Values of bulk modulus, lattice parameter a and Young's modulus are given for 7 crystals of space group P-43m that contain selenium. All were obtained from SevenNet-0 calculations performed with SevenNet 0.13.0.

| crystal | bulk modulus (GPa) | a (Å) | Young's modulus (GPa) |
|---|---|---|---|
| Zn3CdSe4 | 54.00 | 5.86 | 49.80 |
| Zn4Te3Se | 43.82 | 6.08 | 40.50 |
| BaNa3LuSe4 | 23.79 | 6.78 | 25.06 |
| Cd4SeS3 | 47.84 | 6.01 | 33.24 |
| ZnCd3Se4 | 46.26 | 6.09 | 36.89 |
| Cd4Se3S | 46.45 | 6.14 | 37.74 |
| Zn4TeSe3 | 53.65 | 5.85 | 49.23 |

The lattice parameter a ranges from 5.85 Å for Zn4TeSe3 to 6.78 Å for BaNa3LuSe4. The table shows a tendency for the bulk modulus and the lattice parameter a to vary in opposite directions. Although Cd4Se3S has a higher bulk modulus than Zn4Te3Se (46.45 GPa and 43.82 GPa), its lattice parameter a of 6.14 Å is larger than the 6.08 Å of Zn4Te3Se. Averaged over the 4 crystals that contain zinc, the lattice parameter a is 5.97 Å. Over the other crystals it is 6.31 Å.